Crystals that contain sulfur and their mean nearest-neighbour distance and effective electron mass

Listed here are 13 crystals that contain sulfur with their mean nearest-neighbour distance and effective electron mass, calculated with HSE06+D3(BJ) in the unnamed code.

| crystal | structure | mean nearest-neighbour distance (Å) | electron mass (mₑ) |
|---|---|---|---|
| Sn4TeS7 | Fmm2 | 2.43 | 0.21 |
| TeH2C6S2I2 | P-1 | 1.51 | 0.62 |
| SiGe3S8 | I-42m | 2.19 | 0.33 |
| Si3GeS8 | I-42m | 2.14 | 0.41 |
| C4S3Br4 | P-1 | 1.71 | 1.50 |
| HC5SIO | P2_1/c | 1.39 | 2.44 |
| Sn3SeS5 | R3 | 2.56 | 0.36 |
| Ga2S5 | C2/m | 2.26 | 0.32 |
| Ga2Se3S2 | Cm | 2.37 | 0.22 |
| SiGeS4 | I4_1/a | 2.15 | 0.40 |
| Ga2Se2S3 | C2/m | 2.34 | 0.24 |
| Hf3SeS5 | R3 | 2.54 | 0.55 |
| SeC2S2N2 | Pnma | 1.46 | 0.78 |

The mean nearest-neighbour distance ranges from 1.39 Å for HC5SIO to 2.56 Å for Sn3SeS5. Crystals with a larger effective electron mass mostly have a smaller mean nearest-neighbour distance. The tendency does not hold for Hf3SeS5 and SiGe3S8. Although the effective electron mass of Hf3SeS5 is larger (0.55 mₑ against 0.33 mₑ), its mean nearest-neighbour distance is larger (2.54 Å against 2.19 Å). A second deviation occurs for Sn3SeS5 and Ga2Se3S2. Although the effective electron mass of Sn3SeS5 is larger (0.36 mₑ against 0.22 mₑ), its mean nearest-neighbour distance is larger (2.56 Å against 2.37 Å).